Effective electron mass and minimum direct gap for a set of crystals that contain germanium

The following 15 crystals that contain germanium were calculated with LDA in SIESTA, and the table gives their effective electron mass and minimum direct gap. All calculations used geometries relaxed beforehand with PBE. The mean atomic mass is not a calculated quantity. It follows directly from the chemical formula. These calculations do not establish whether all of these crystals can be made. Some exist only on paper.

```json
[
  {"crystal": "Cs2GePbI6", "structure": "P4/mmm", "electron mass (mₑ)": 0.164, "minimum direct gap (eV)": 0.824, "mean atomic mass (u)": 130.7},
  {"crystal": "Cs2GePbCl6", "structure": "P4/mmm", "electron mass (mₑ)": 0.265, "minimum direct gap (eV)": 1.281, "mean atomic mass (u)": 75.8},
  {"crystal": "Na2In2GeS6", "structure": "Cc", "electron mass (mₑ)": 0.269, "minimum direct gap (eV)": 2.063, "mean atomic mass (u)": 49.1},
  {"crystal": "HfGe2SnO8", "structure": "I-4m2", "electron mass (mₑ)": 0.276, "minimum direct gap (eV)": 1.785, "mean atomic mass (u)": 47.5},
  {"crystal": "SrGeO3", "structure": "R32", "electron mass (mₑ)": 0.331, "minimum direct gap (eV)": 1.387, "mean atomic mass (u)": 41.6},
  {"crystal": "Si3Ge", "structure": "P3", "electron mass (mₑ)": 0.253, "minimum direct gap (eV)": 0.593, "mean atomic mass (u)": 39.2},
  {"crystal": "SiGeSn2O8", "structure": "Pmmm", "electron mass (mₑ)": 0.189, "minimum direct gap (eV)": 0.647, "mean atomic mass (u)": 38.8},
  {"crystal": "ZrGeO4", "structure": "P-4m2", "electron mass (mₑ)": 0.237, "minimum direct gap (eV)": 0.779, "mean atomic mass (u)": 38.0},
  {"crystal": "ZnGeO3", "structure": "R-3", "electron mass (mₑ)": 0.213, "minimum direct gap (eV)": 2.230, "mean atomic mass (u)": 37.2},
  {"crystal": "Zr2SiGeO8", "structure": "Pmmm", "electron mass (mₑ)": 0.320, "minimum direct gap (eV)": 0.805, "mean atomic mass (u)": 34.3},
  {"crystal": "MgGeO3", "structure": "I4/mcm", "electron mass (mₑ)": 0.296, "minimum direct gap (eV)": 1.962, "mean atomic mass (u)": 29.0},
  {"crystal": "SiGeN2O", "structure": "Cm", "electron mass (mₑ)": 0.592, "minimum direct gap (eV)": 3.382, "mean atomic mass (u)": 28.9},
  {"crystal": "SiGeO4", "structure": "F-43m", "electron mass (mₑ)": 0.581, "minimum direct gap (eV)": 3.938, "mean atomic mass (u)": 27.5},
  {"crystal": "SiGeO4", "structure": "I4_1md", "electron mass (mₑ)": 0.361, "minimum direct gap (eV)": 2.433, "mean atomic mass (u)": 27.5},
  {"crystal": "Si2GeO6", "structure": "C2", "electron mass (mₑ)": 0.554, "minimum direct gap (eV)": 4.334, "mean atomic mass (u)": 25.0}
]
```

Crystals with a larger minimum direct gap tend to have a larger effective electron mass as well, though not in every case. ZnGeO3 and Zr2SiGeO8 do not follow this tendency. ZnGeO3 has the larger minimum direct gap (2.230 eV against 0.805 eV), but its effective electron mass (0.213 mₑ) is smaller than that of Zr2SiGeO8 (0.320 mₑ). The minimum direct gap ranges from 0.593 eV for Si3Ge to 4.334 eV for Si2GeO6.